This entry holds the lattice parameter a, density and Fermi velocity of 11 crystals with the Heusler structure, as calculated with revTPSS in VASP.

```
crystal	a (Å)	density (g/cm³)	mean Fermi velocity (×10⁵ m/s)
TiGaNi2	5.81	7.97	2.8
TiAlNi2	5.83	6.44	2.9
TiNi2Sn	6.04	8.55	3.2
MgScAg2	6.68	6.36	5.2
ScCdAg2	6.66	8.38	5.3
ScAlAg2	6.53	6.88	6.2
ScInAg2	6.69	8.34	6.3
LiGa2Ru	5.97	7.72	7.1
LiGa2Ir	6.00	10.42	8.4
LiGa2Rh	5.98	7.75	8.6
LiGa2Pd	6.07	7.52	10.8
```

The highest density in the table belongs to LiGa2Ir (10.42 g/cm³), the lowest to MgScAg2 (6.36 g/cm³). There is no clear link between density and Fermi velocity in this set.